### Calculated defect formation energy and maximum gap near the Fermi level for point defects in crystals that contain selenium

Here are 13 point defects in crystals that contain selenium, and for each one we've got the defect formation energy and maximum gap near the Fermi level, computed with PBE using CP2K 2026.2.

```
crystal     crystal structure                                                   defect  defect formation energy (eV)  max. gap near the Fermi level (eV)
Cd2HgSeS2                P3m1                      Cd-on-Hg antisite, cell of 24 atoms                         -0.98                                 0.3
In2CdSe4                P-42m                         O interstitial, cell of 29 atoms                          0.04                                 0.8
AgBiP2Se6                   –  P-on-Se antisite (3-fold site), sheet, cell of 30 atoms                          1.12                                 1.1
LiGaSe2                   R3m                        Se interstitial, cell of 29 atoms                          1.20                                 0.3
GeSe2                       –               Se-on-Ge antisite, sheet, cell of 36 atoms                          1.43                                 0.5
PtSe2                       –               Pt-on-Se antisite, sheet, cell of 36 atoms                          1.46                                 1.4
NaBiTeSe                  R3m                      Bi-on-Te antisite, cell of 28 atoms                          1.64                                 0.8
Na3CaLuSe4              P-43m                      Na-on-Ca antisite, cell of 36 atoms                          1.86                                 2.2
Pb3TeSeS                 P3m1      Pb vacancy (next to 3 S and 3 Se), cell of 23 atoms                          2.19                                 0.7
Cd2TeSe                   R3m     Cd vacancy (next to 1 Se and 3 Te), cell of 31 atoms                          2.43                                 0.3
ZnSe              zinc blende                        Se interstitial, cell of 33 atoms                          2.49                                 0.8
Li2ZnSeO               P4/mmm                      Se-on-Zn antisite, cell of 40 atoms                          2.65                                 0.2
KNaLi2Se2                P4mm               Se vacancy (site 2 of 2), cell of 23 atoms                          4.22                                 1.1
```

The Na-on-Ca antisite in Na3CaLuSe4 has the largest maximum gap near the Fermi level here, 2.2 eV. At the other end is the Se-on-Zn antisite in Li2ZnSeO, with 0.2 eV. Between defect formation energy and maximum gap near the Fermi level there's no clear relation in this table. Averaged over the 3 crystals that contain sodium, maximum gap near the Fermi level comes to 1.4 eV. For all the others it's 0.6 eV. The defects here are neutral, and their energies are for atoms exchanged with the pure elements.